Calculated maximum shift of a host atom and maximum gap near the Fermi level of point defects in crystals that contain antimony

Listed below are the maximum shift of a host atom and maximum gap near the Fermi level of 11 point defects in crystals that contain antimony, each computed at the r2SCAN level with VASP.

```
crystal	crystal structure	defect	max. shift of a host atom (Å)	max. gap near the Fermi level (eV)
Ga3Sb2As	I-4m2	Li interstitial, cell of 31 atoms	0.116	0.3
GaSb	zinc blende	Ga-on-Sb antisite, cell of 32 atoms	0.203	0.3
LuScNi2Sb2	R3m	Lu vacancy, cell of 23 atoms	0.065	0.3
SnBiSbS4	–	Sb vacancy, sheet, cell of 27 atoms	0.419	0.5
Ga5SbAs4	Cm	Ga-on-As antisite (site 2 of 4), cell of 30 atoms	0.074	0.6
Al3SbP2	Cc	Sb-on-Al antisite (site 1 of 3), cell of 36 atoms	0.409	0.6
Al4GaSb2As3	Imm2	As-on-Al antisite (next to 2 As and 2 Sb), cell of 30 atoms	0.240	0.7
Al3Sb2As	Imm2	Sb vacancy, cell of 29 atoms	0.711	0.7
InAlSb2	R3m	In interstitial, cell of 29 atoms	0.285	0.8
Na2Sb4O11	R-3c	O vacancy (site 3 of 3), cell of 33 atoms	0.538	1.3
Ba2BiSbCl2O4	Amm2	Ba vacancy (site 1 of 2), cell of 29 atoms	0.858	1.7
```

The maximum shift of a host atom ranged from 0.065 Å for the Lu vacancy in LuScNi2Sb2 to 0.858 Å for the Ba vacancy in Ba2BiSbCl2O4. Crystals with a larger maximum shift of a host atom generally had a larger maximum gap near the Fermi level, although the trend was not strict. Compared with the As-on-Al antisite in Al4GaSb2As3, the Sb vacancy in SnBiSbS4 had a larger maximum shift of a host atom (0.419 Å against 0.240 Å) but a smaller maximum gap near the Fermi level (0.5 eV against 0.7 eV), contrary to the trend. Grouping the crystals showed that the 4 that contain gallium had an average maximum shift of a host atom of 0.158 Å, while the remaining ones had an average of 0.469 Å.